Properties of films with (110) faces: minimum direct gap, ionisation energy and electron affinity

The table below lists the minimum direct gap, ionisation energy and electron affinity of 8 films with (110) faces, calculated with PBE+D3 in SIESTA. Before these calculations, all structures had been relaxed using PBE.

```
crystal          crystal structure    film  minimum direct gap (eV)  ionisation energy (eV)  electron affinity (eV)
ZnGeP2(110)                  I-42d   5.8 Å                     0.43                     5.4                     5.0
Na2LiGaAs2(110)               Cmce  13.9 Å                     0.79                     3.9                     3.2
GaP(110)               zinc blende   5.8 Å                     0.88                     5.3                     4.8
GeSnO4(110)                 I4_1md   4.7 Å                     1.94                     8.1                     6.1
In2Si2O7(110)                 C2/m  15.7 Å                     2.17                     7.1                     5.1
Mg2As2O7(110)                 C2/m  10.4 Å                     3.22                     7.3                     4.1
SiO2(110)                      I-4  12.5 Å                     3.87                     8.1                     4.3
SiGeO4(110)                 C222_1  10.1 Å                     3.88                     8.3                     4.5
```

At 6.1 eV, GeSnO4(110) has the largest electron affinity in the table, and Na2LiGaAs2(110), at 3.2 eV, has the smallest. A trend linking the ionisation energy to the electron affinity cannot be discerned among these values. Separating the 3 crystals that contain germanium from the rest gives mean electron affinity values of 5.2 eV and 4.3 eV respectively.